## Crystals of four elements: density and mean nearest-neighbour distance

I run PET-OMat-S calculations in UPET 0.3.1 for 15 crystals of four elements, and the table shows the resulting density and mean nearest-neighbour distance. The mean atomic mass is taken from the formula, not from the calculations.

```json
[
  {"crystal": "Sc2Nb2AgAu", "structure": "P1", "density (g/cm³)": 8.229, "mean nearest-neighbour distance (Å)": 2.88, "mean atomic mass (u)": 97},
  {"crystal": "Zr2Ti2CoPt", "structure": "C2/m", "density (g/cm³)": 8.576, "mean nearest-neighbour distance (Å)": 2.70, "mean atomic mass (u)": 89},
  {"crystal": "Pd4Ge2SnPb", "structure": "Pm", "density (g/cm³)": 9.932, "mean nearest-neighbour distance (Å)": 2.62, "mean atomic mass (u)": 112},
  {"crystal": "LaMnFeGe2", "structure": "I-4m2", "density (g/cm³)": 7.234, "mean nearest-neighbour distance (Å)": 2.58, "mean atomic mass (u)": 79},
  {"crystal": "MnAlNiRh", "structure": "Pmmm", "density (g/cm³)": 7.746, "mean nearest-neighbour distance (Å)": 2.55, "mean atomic mass (u)": 61},
  {"crystal": "Al3CoNiCu", "structure": "Amm2", "density (g/cm³)": 5.919, "mean nearest-neighbour distance (Å)": 2.49, "mean atomic mass (u)": 44},
  {"crystal": "MnCrCo2Ge2", "structure": "P-3m1", "density (g/cm³)": 8.296, "mean nearest-neighbour distance (Å)": 2.43, "mean atomic mass (u)": 62},
  {"crystal": "TiNiRuSi2", "structure": "I-4m2", "density (g/cm³)": 6.221, "mean nearest-neighbour distance (Å)": 2.42, "mean atomic mass (u)": 53},
  {"crystal": "SrCo2SeC", "structure": "I4mm", "density (g/cm³)": 6.352, "mean nearest-neighbour distance (Å)": 2.25, "mean atomic mass (u)": 59},
  {"crystal": "KScSn2O6", "structure": "Pmm2", "density (g/cm³)": 4.937, "mean nearest-neighbour distance (Å)": 2.10, "mean atomic mass (u)": 42},
  {"crystal": "Al3Ga3PN5", "structure": "P3m1", "density (g/cm³)": 4.370, "mean nearest-neighbour distance (Å)": 1.97, "mean atomic mass (u)": 33},
  {"crystal": "HfTiGe2O8", "structure": "Immm", "density (g/cm³)": 6.418, "mean nearest-neighbour distance (Å)": 1.95, "mean atomic mass (u)": 42},
  {"crystal": "NbCoMo2O10", "structure": "P4mm", "density (g/cm³)": 4.092, "mean nearest-neighbour distance (Å)": 1.77, "mean atomic mass (u)": 36},
  {"crystal": "ZrHfSi2O8", "structure": "I-4m2", "density (g/cm³)": 5.668, "mean nearest-neighbour distance (Å)": 1.72, "mean atomic mass (u)": 38},
  {"crystal": "ScNbSi2O8", "structure": "I-4m2", "density (g/cm³)": 4.151, "mean nearest-neighbour distance (Å)": 1.72, "mean atomic mass (u)": 27}
]
```

Pd4Ge2SnPb has the highest density in the table, 9.932 g/cm³, and NbCoMo2O10 the lowest, 4.092 g/cm³. The mean atomic mass and the density mostly go together. A higher mean atomic mass usually comes with a higher density. Against this tendency, TiNiRuSi2 has a higher mean atomic mass than HfTiGe2O8 (53 u against 42 u) and yet a lower density (6.221 g/cm³ against 6.418 g/cm³). Density is mean atomic mass over volume per atom, so TiNiRuSi2 ends up less dense than HfTiGe2O8 despite its heavier atoms. Its volume per atom is 14.1 Å³, against 10.8 Å³ for HfTiGe2O8.

Whether all of these crystals can be made is not something these calculations show, and some exist only on paper.